We calculated the mean nearest-neighbour distance and density of 19 crystals that contain nitrogen with PET-OMat-S, using UPET, and collected the results in the table below.

```
crystal,mean nearest-neighbour distance (Å),density (g/cm³)
YAlInN3 (P3m1),2.25,6.3
YSc2GaN4 (Pmmm),2.23,5.3
MgGePb2N4 (C2),2.05,7.5
ZrSi2N4 (I-42d),1.80,4.5
Ga2In4Sb5N (P3m1),2.61,5.5
Zr3Hf3SiC2N3 (Cm),2.26,9.3
TaNb5N6 (P-62m),2.22,9.3
Hf4TiCrN6 (Cmmm),2.17,11.2
Ti4CN3 (I4/mmm),2.12,5.2
Zr4HfTi2WN8 (I4/mmm),2.24,8.6
TaNb2VN4 (P3m1),2.19,9.4
HfSiGe4N8 (C2/m),1.94,6.8
HfNbCN (R3m),2.25,10.6
GeSn2N4 (P2_1/m),1.94,5.6
Hf3Nb2C2N3 (Imm2),2.26,11.2
MgAuN (half-Heusler),2.42,9.0
ZrRu5N6 (P-3m1),2.12,9.3
Nb2CN (Imma),2.19,7.8
ZnCdIN (R3m),2.48,6.8
```

The mean nearest-neighbour distance of Ga2In4Sb5N (2.61 Å) and that of GeSn2N4 (1.94 Å) differed clearly, although their density was nearly the same, at 5.5 g/cm³ and 5.6 g/cm³. No clear relation between the density and the mean nearest-neighbour distance was found in this table.